Calculations with the unnamed plane-wave code at the PBEsol level yielded the density of states near the Fermi level and transverse speed of sound reported below for 17 crystals that contain zinc.

```
crystal               DOS within 0.2 eV of the Fermi level (states/eV per atom)  transverse speed of sound (km/s)
Zn2AsH (P4/mmm)                                                           0.264                              2.09
ZnCuAgPt (Pmm2)                                                           0.297                              1.72
HfZn2Al (P4/mmm)                                                          0.298                              2.94
ZnNiAg2 (P4/mmm)                                                          0.285                              2.33
Na2Zn (I4/mcm)                                                            0.379                              2.04
ZnGaCuIr (I-4m2)                                                          0.308                              2.19
Y3Zn2Au (P4/mmm)                                                          0.816                              2.19
ZnCuS2 (P-4m2)                                                            0.628                              2.29
ThZn2 (P6/mmm)                                                            0.998                              2.02
YZn2 (cubic Laves)                                                        0.701                              2.52
Sc2Zn4FeGe2 (I4/mmm)                                                      0.444                              2.83
YZn (CsCl type)                                                           1.147                              2.44
TiZn2 (cubic Laves)                                                       0.766                              3.26
LiZn (Fd-3m)                                                              0.304                              2.64
Mn3ZnGe2 (P6/mmm)                                                         0.986                              3.13
Ba3ZnO (Pm-3m)                                                            1.032                              1.64
ZnCdCu2O4 (P4/mmm)                                                        0.489                              2.37
```

The transverse speed of sound does not follow the density of states near the Fermi level in any evident way across this set. With densities of states near the Fermi level of 0.297 states/eV per atom and 0.298 states/eV per atom, ZnCuAgPt and HfZn2Al are nearly alike in this respect, whereas their transverse speeds of sound, 1.72 km/s and 2.94 km/s, are clearly not. A mean density of states near the Fermi level of 0.888 states/eV per atom is found for the 3 crystals that contain yttrium, against 0.534 states/eV per atom for the remaining crystals. Among the crystals in the table, YZn has the highest density of states near the Fermi level (1.147 states/eV per atom), whereas Zn2AsH has the lowest (0.264 states/eV per atom).

Calculations of this kind do not show whether all of these crystals can be made, and some of them exist only on paper.